Table of shear modulus, elastic constant C44 and longitudinal speed of sound for crystals that contain sulfur

Using LAMMPS with Stillinger-Weber, we calculated the shear modulus, elastic constant C44 and longitudinal speed of sound for 11 crystals that contain sulfur. The table shows what came out.

```
crystal      structure  shear modulus (GPa)  C44 (GPa)  longitudinal speed of sound (km/s)
Hg2TeS            P3m1                16.03         16                                2.99
Hg4TeSe2S         P3m1                17.23         16                                3.01
Hg5TeS4          I-4m2                20.14         26                                3.35
Hg5Se2S3         I-4m2                21.76         26                                3.37
Cd5Te2Se2S         R3m                25.84         24                                3.83
Cd2TeS            P3m1                26.17         26                                3.91
Cd8Te3Se4S        P3m1                26.32         25                                3.83
Zn5Se2S3         I-4m2                27.89         30                                5.03
CdHg2S3          I-4m2                29.42         34                                3.95
Cd4Hg2Se3S3       P3m1                30.35         27                                3.97
Zn3HgSeS3          R3m                32.63         30                                4.90
```

As a rule of thumb for this table, the longitudinal speed of sound is higher in crystals whose shear modulus is higher. The tendency does not hold everywhere. Compare Cd4Hg2Se3S3 and Zn5Se2S3: the shear modulus is 30.35 GPa for Cd4Hg2Se3S3 and 27.89 GPa for Zn5Se2S3, while the longitudinal speed of sound is 3.97 km/s for Cd4Hg2Se3S3 and 5.03 km/s for Zn5Se2S3, so the longitudinal speed of sound of Cd4Hg2Se3S3 is lower. Of the crystals in the table, Zn3HgSeS3 has the highest shear modulus, at 32.63 GPa, and Hg2TeS has the lowest shear modulus, at 16.03 GPa.